Calculated maximum atomic spin moment and maximum gap near the Fermi level for magnesium vacancies in crystals that contain oxygen

Let's start with the table. It has 7 magnesium vacancies in crystals that contain oxygen, and the maximum atomic spin moment and maximum gap near the Fermi level for each come from calculations with r2SCAN in GPAW 26.7.0.

| crystal | crystal structure | defect | max. spin moment of an atom (μB) | max. gap near the Fermi level (eV) |
|---|---|---|---|---|
| MgZnO2 | Pm | Mg vacancy (site 3 of 3), cell of 23 atoms | 0.33 | 1.96 |
| MgAlInO4 | Imma | Mg vacancy, cell of 27 atoms | 0.32 | 2.27 |
| Mg2Hf3O8 | P6_3mc | Mg vacancy (4-fold site), cell of 25 atoms | 0.41 | 3.76 |
| MgO2 | Pa-3 | Mg vacancy, cell of 23 atoms | 0.14 | 4.00 |
| Mg4SiGeO8 | P3m1 | Mg vacancy (site 2 of 2), cell of 27 atoms | 0.24 | 4.25 |
| Mg5ZnO6 | C2/m | Mg vacancy (site 1 of 3), cell of 23 atoms | 0.19 | 4.43 |
| MgO | rock salt | Mg vacancy, cell of 31 atoms | 0.13 | 5.81 |

For maximum atomic spin moment, the two ends are the Mg vacancy in Mg2Hf3O8 at 0.41 μB and the Mg vacancy in MgO at 0.13 μB. There's a tendency here in the other direction. Where the maximum gap near the Fermi level is larger, the maximum atomic spin moment is usually smaller. Against the trend, the Mg vacancy in Mg2Hf3O8 has a larger maximum gap near the Fermi level than the Mg vacancy in MgZnO2, 3.76 eV against 1.96 eV, and a maximum atomic spin moment that is larger, 0.41 μB against 0.33 μB.